### Volume per atom and density of states near the Fermi level of crystals of two elements

I calculated the volume per atom and density of states near the Fermi level of 13 crystals of two elements with PBEsol, using VASP, and collected the results in the table below.

| crystal | structure | volume per atom (Å³) | DOS within 0.2 eV of the Fermi level (states/eV per atom) |
|---|---|---|---|
| InAu3 | Cu3Au type | 17.9 | 0.31 |
| FeGe | P6_3/mmc | 16.8 | 1.10 |
| Ni3Pd | C2/m | 11.5 | 1.60 |
| NbW | Amm2 | 16.5 | 0.61 |
| AuBi3 | P4/mmm | 30.1 | 0.47 |
| Al3Hg | P-6m2 | 18.0 | 0.35 |
| Cr3Pt | Pm-3n | 12.3 | 1.48 |
| LiGa | Fd-3m | 14.5 | 0.18 |
| Al2Ni | antifluorite | 14.9 | 0.43 |
| ZrB2 | P6/mmm | 10.1 | 0.10 |
| ZrAg2 | I4/mmm | 18.3 | 0.53 |
| Co5Pd2 | C2/m | 11.7 | 1.05 |
| Ti6O | P-31m | 14.8 | 0.75 |

I find the largest volume per atom for AuBi3 (30.1 Å³) and the smallest volume per atom for ZrB2 (10.1 Å³). Across this table, the density of states near the Fermi level shows no clear dependence on the volume per atom.